For 8 crystals of space group R-3, the table gives mean nearest-neighbour distance and minimum optical phonon frequency. Everything in it was computed with LDA in CP2K.

```json
[
  {"crystal": "Ge", "mean nearest-neighbour distance (Å)": 2.44, "min. optical phonon at Γ (cm⁻¹)": 64.1},
  {"crystal": "Si", "mean nearest-neighbour distance (Å)": 2.34, "min. optical phonon at Γ (cm⁻¹)": 131.0},
  {"crystal": "La2SnPbO6", "mean nearest-neighbour distance (Å)": 2.15, "min. optical phonon at Γ (cm⁻¹)": 89.2},
  {"crystal": "SnPbBi2O6", "mean nearest-neighbour distance (Å)": 2.15, "min. optical phonon at Γ (cm⁻¹)": 66.7},
  {"crystal": "CaPbO3", "mean nearest-neighbour distance (Å)": 2.14, "min. optical phonon at Γ (cm⁻¹)": 105.2},
  {"crystal": "Y2SnPbO6", "mean nearest-neighbour distance (Å)": 2.13, "min. optical phonon at Γ (cm⁻¹)": 74.7},
  {"crystal": "Sc2SnPbO6", "mean nearest-neighbour distance (Å)": 2.07, "min. optical phonon at Γ (cm⁻¹)": 64.3},
  {"crystal": "Y2ScAlO6", "mean nearest-neighbour distance (Å)": 1.96, "min. optical phonon at Γ (cm⁻¹)": 116.9}
]
```

The highest minimum optical phonon frequency here belongs to Si, at 131.0 cm⁻¹. The lowest minimum optical phonon frequency belongs to Ge, at 64.1 cm⁻¹. As far as this table goes, the minimum optical phonon frequency doesn't follow the mean nearest-neighbour distance in any consistent way.

CaPbO3 and Y2SnPbO6 have nearly the same mean nearest-neighbour distance (2.14 Å and 2.13 Å), but clearly different values of minimum optical phonon frequency: 105.2 cm⁻¹ and 74.7 cm⁻¹. Going down the group in Sc2SnPbO6 64.3 cm⁻¹, Y2SnPbO6 74.7 cm⁻¹, La2SnPbO6 89.2 cm⁻¹, the minimum optical phonon frequency rises with each step. The 4 crystals that contain tin have a mean minimum optical phonon frequency of 73.7 cm⁻¹. The rest come to 104.3 cm⁻¹.